### Tabulated minimum direct gap and ionisation energy of single layers

For 14 single layers, the minimum direct gap and ionisation energy were calculated with PBEsol in Quantum ESPRESSO. The values are collected in the following table.

```
crystal     minimum direct gap (eV)  ionisation energy (eV)
HgSbSe2S                        0.8                   5.814
PbSb2Te4                        1.0                   5.088
HfSnN2Cl2                       2.4                   7.009
Hf3Se2S4                        1.0                   5.878
Hf4PtSnS12                      1.4                   6.341
BiSb3Se6                        0.9                   5.505
LaClO                           4.2                   7.162
PbCl2                           3.6                   7.241
CdMoTeO6                        3.3                   8.019
ScAlCl6                         3.8                   8.007
CdGeBr6                         1.6                   6.917
TiSn2S6                         0.9                   6.365
W2MoSe6                         1.6                   5.232
Tl2Se                           1.5                   4.352
```

Of all entries, CdMoTeO6 shows the highest ionisation energy and Tl2Se the lowest, with values of 8.019 eV and 4.352 eV. For most pairs of crystals, the one with the larger minimum direct gap also has the higher ionisation energy. The comparison of W2MoSe6 with TiSn2S6 departs from the trend: the minimum direct gap is 1.6 eV for W2MoSe6 and 0.9 eV for TiSn2S6, but the ionisation energy is 5.232 eV and 6.365 eV, so W2MoSe6 has the lower value.